We have now calculated the defect formation energy, gap between filled and empty levels and outward shift of the neighbours for 11 point defects in crystals that contain titanium, using r2SCAN in VASP 6.6.1, and the results are collected in the table.

| crystal | crystal structure | defect | defect formation energy (eV) | gap between filled and empty levels (eV) | mean outward shift of neighbours (Å) |
|---|---|---|---|---|---|
| Zr2HfTiO8 | Cmm2 | O vacancy (site 2 of 4), cell of 23 atoms | 6.9 | 0.539 | -0.050 |
| SrTiO3 | cubic perovskite | Ti vacancy, cell of 34 atoms | 16.4 | 0.000 | 0.164 |
| TiCd2SnO6 | R3 | Cd vacancy (site 1 of 2), cell of 39 atoms | 6.0 | 0.105 | 0.100 |
| TiSn3SeS7 | Cm | Se-on-Sn antisite (next to 6 S), cell of 24 atoms | 2.4 | 0.742 | -0.038 |
| Ti2Si3C5 | P3m1 | C vacancy (site 2 of 5), cell of 29 atoms | 3.1 | 0.000 | -0.012 |
| TiSi2GeO8 | Immm | Si vacancy, cell of 35 atoms | 14.6 | 0.030 | 0.165 |
| ZrHf2TiO8 | I-42m | O vacancy (3-fold site), cell of 23 atoms | 6.4 | 0.695 | -0.029 |
| Ba2SrTi3O9 | Amm2 | Ti vacancy (site 2 of 2), cell of 29 atoms | 15.6 | 0.000 | 0.167 |
| ZrHfTi2O8 | P2 | O vacancy (site 1 of 4), cell of 23 atoms | 6.3 | 0.444 | 0.053 |
| HfTiO4 | P2_1 | Hf-on-Ti antisite, cell of 24 atoms | -1.7 | 3.235 | 0.055 |
| Zr3TiO8 | Immm | O vacancy (site 2 of 3), cell of 35 atoms | 7.0 | 0.000 | 0.091 |

At the top end of the defect formation energy column is the Ti vacancy in SrTiO3 (16.4 eV), and at the bottom end is the Hf-on-Ti antisite in HfTiO4 (-1.7 eV). As a rough rule here, the larger the gap between filled and empty levels, the lower the defect formation energy.

The trend does not hold for the O vacancy in Zr2HfTiO8 compared with the C vacancy in Ti2Si3C5. With 0.539 eV against 0.000 eV, the O vacancy in Zr2HfTiO8 has the larger gap between filled and empty levels, but its defect formation energy of 6.9 eV is higher than that of the C vacancy in Ti2Si3C5, which is 3.1 eV. The same happens with the O vacancy in ZrHf2TiO8 and the Cd vacancy in TiCd2SnO6. At 0.695 eV, the O vacancy in ZrHf2TiO8 has the larger gap between filled and empty levels (0.105 eV for the Cd vacancy in TiCd2SnO6), and still its defect formation energy of 6.4 eV is higher than the 6.0 eV found for the Cd vacancy in TiCd2SnO6.